For 10 bismuth-doped crystals, the distance to the site's neighbours, change in volume per atom and substitution energy given below were calculated with MACE-MPA-0 using MACE 0.3.16.

| crystal | crystal structure | defect | mean distance to neighbours (Å) | change in volume (%) | substitution energy (eV) |
|---|---|---|---|---|---|
| SnPbSe2 | R-3m | Bi-doped, cell of 28 atoms | 3.01 | 0.22 | 0.543 |
| BeTe | zinc blende | Bi-doped, cell of 32 atoms | 2.51 | 0.23 | 2.264 |
| Si5Sn | I-4m2 | Bi-doped, cell of 30 atoms | 2.68 | 0.33 | 0.815 |
| Sn5C3 | P-43m | Bi-doped, cell of 32 atoms | 2.75 | 0.40 | 0.776 |
| Cu2HgSnTe4 | I-42m | Bi-doped, cell of 32 atoms | 3.02 | 1.10 | 0.600 |
| Ba2ZrSnO6 | P4/mmm | Bi-doped, cell of 40 atoms | 2.17 | 1.24 | 7.515 |
| MgSe | wurtzite | Bi-doped, cell of 72 atoms | 2.77 | 1.26 | 3.362 |
| MgF2 | Imma | Bi-doped, cell of 24 atoms | 2.27 | 1.50 | 4.436 |
| Si3SnO8 | Immm | Bi-doped, cell of 48 atoms | 2.09 | 1.61 | 3.747 |
| Hf2SiSnO8 | I-4m2 | Bi-doped, cell of 24 atoms | 2.20 | 3.64 | 7.903 |

Of all entries, Bi-doped Hf2SiSnO8 has the highest substitution energy (7.903 eV) and Bi-doped SnPbSe2 has the lowest (0.543 eV). Comparing any two crystals, the one with the higher substitution energy usually has the smaller distance to the site's neighbours. The tendency does not hold for Bi-doped MgSe and Bi-doped Si5Sn. Although Bi-doped MgSe has the higher substitution energy, 3.362 eV compared with 0.815 eV, its distance to the site's neighbours of 2.77 Å is larger than the 2.68 Å of Bi-doped Si5Sn. A second case of this kind involves Bi-doped Hf2SiSnO8 and Bi-doped Si3SnO8. Here Bi-doped Hf2SiSnO8 has the higher substitution energy (7.903 eV versus 3.747 eV), and still the distance to the site's neighbours of Bi-doped Hf2SiSnO8, 2.20 Å, is larger than that of Bi-doped Si3SnO8, 2.09 Å. Of the crystals listed, 3 contain oxygen. Their mean substitution energy is 6.388 eV, compared with 1.828 eV for the others. Defect energies are given for neutral defects, with atoms exchanged with the pure elements.